### Results for films with (010) faces: minimum direct gap and electron affinity

The table lists minimum direct gap and electron affinity for 8 films with (010) faces. All values were calculated with LDA in GPAW. The structures were relaxed with PBEsol before these calculations.

| crystal | crystal structure | film | minimum direct gap (eV) | electron affinity (eV) |
|---|---|---|---|---|
| PbCl2(010) | Pnma | 6.7 Å | 2.58 | 4.57 |
| Ga2InP3(010) | Imm2 | 11.8 Å | 1.41 | 4.56 |
| AlIn2P3(010) | Cc | 18.2 Å | 1.41 | 4.36 |
| SrSnS3(010) | Pnma | 3.9 Å | 2.43 | 4.28 |
| Ga3InSb2AsP(010) | Cm | 10.5 Å | 0.76 | 4.19 |
| AlIn4As2P3(010) | Cm | 4.2 Å | 1.71 | 3.77 |
| Cs2RbKS6(010) | Cm | 7.6 Å | 1.54 | 3.02 |
| HfO2(010) | P2_12_12 | 5.1 Å | 3.03 | 2.17 |

Of these crystals, HfO2(010) has the largest minimum direct gap, at 3.03 eV. Ga3InSb2AsP(010) has the smallest minimum direct gap, at 0.76 eV. In this table, the minimum direct gap does not clearly track the electron affinity. The 4 crystals that contain indium have a mean minimum direct gap of 1.32 eV. The rest average 2.40 eV.